Calculated minimum direct gap, mean nearest-neighbour distance and density for crystals that contain arsenic

For 20 crystals that contain arsenic the table gives minimum direct gap, mean nearest-neighbour distance and density. The numbers were calculated with PBEsol, run in the unnamed plane-wave code.

```
crystal               minimum direct gap (eV)  mean nearest-neighbour distance (Å)  density (g/cm³)
TaAsO4 (Cmmm)                             1.0                                2.001            7.376
Cd2As3I (C2/c)                            1.1                                2.588            6.091
AlGaIn2As4 (Pm)                           0.2                                2.495            5.139
SrCd2AsP (P4mm)                           0.7                                2.707            5.138
GaInAsP (Cm)                              0.4                                2.433            5.053
Ga7As5P2 (R3m)                            0.7                                2.407            5.007
Al2In2SbAs3 (Pm)                          0.4                                2.536            4.889
AlB3As4 (P-43m)                           0.8                                2.153            4.714
AlGa3As3P (Pmm2)                          1.0                                2.422            4.629
ScAlInAs3 (Imm2)                          1.1                                2.547            4.349
BaMg2As2 (P-3m1)                          1.5                                2.822            4.225
MgGeAs2 (I-42d)                           0.7                                2.481            4.164
Al2InAs2P (I-4m2)                         1.2                                2.455            4.102
GaAl3As4 (Amm2)                           1.1                                2.455            4.099
Cs3As5O9 (P31m)                           3.2                                1.965            4.038
Mg2As2O7 (C2/m)                           3.4                                1.756            3.953
MgSiAs2 (I-42d)                           1.1                                2.421            3.603
Al7As5P2 (R3m)                            2.1                                2.417            3.352
MgSiAsP (I2_12_12_1)                      1.1                                2.355            2.995
Al5AsP4 (Imm2)                            1.3                                2.376            2.650
```

On the whole, the crystals with a larger minimum direct gap are the ones with a lower density. Cd2As3I breaks this: its minimum direct gap is larger than that of MgGeAs2, 1.1 eV against 0.7 eV, yet its density is higher, 6.091 g/cm³ against 4.164 g/cm³. The 3 crystals that contain oxygen have a mean minimum direct gap of 2.5 eV. For the others it is 1.0 eV. The minimum direct gap spans from AlGaIn2As4, at 0.2 eV, to Mg2As2O7, at 3.4 eV. Calculations of this kind cannot show whether each of these crystals can be made, and some of them exist only on paper.